**Point defects in crystals that contain zirconium: density of states near the Fermi level, change in volume per atom and distance to the site's neighbours**

For this report, the density of states near the Fermi level, change in volume per atom and distance to the site's neighbours of 6 point defects in crystals that contain zirconium were calculated with HSEsol using the unnamed code, and the results are collected in the following table.

| crystal | crystal structure | defect | DOS within 0.4 eV of the Fermi level (states/eV per atom) | change in volume (%) | mean distance to neighbours (Å) |
|---|---|---|---|---|---|
| ScZr3Co8 | R3m | Ti-doped, cell of 48 atoms | 0.76 | -0.44 | 2.7745 |
| ZrHf2C2 | R-3m | B-doped, cell of 35 atoms | 0.37 | 0.75 | 2.3409 |
| Zr5Si3 | P6_3/mcm | Al-doped, cell of 48 atoms | 0.36 | 0.52 | 2.9254 |
| ZrAl2Ga | I4/mmm | Zn-doped, cell of 36 atoms | 0.27 | 0.06 | 2.9023 |
| Zr5C3N2 | R-3m | Mo-doped, cell of 30 atoms | 0.20 | -1.44 | 2.2788 |
| ZrB2 | P6/mmm | W-doped, cell of 24 atoms | 0.14 | -2.35 | 2.4769 |

Of all the crystals in the table, Ti-doped ScZr3Co8 has the highest density of states near the Fermi level at 0.76 states/eV per atom, while W-doped ZrB2 has the lowest density of states near the Fermi level at 0.14 states/eV per atom. There is a tendency in the table for a higher density of states near the Fermi level to go together with a larger change in volume per atom, even if not every crystal fits it. One exception can be seen when comparing Ti-doped ScZr3Co8 with Al-doped Zr5Si3. Although Ti-doped ScZr3Co8 has the higher density of states near the Fermi level (0.76 states/eV per atom against 0.36 states/eV per atom), its change in volume per atom of -0.44 % is smaller than that of Al-doped Zr5Si3, which is 0.52 %.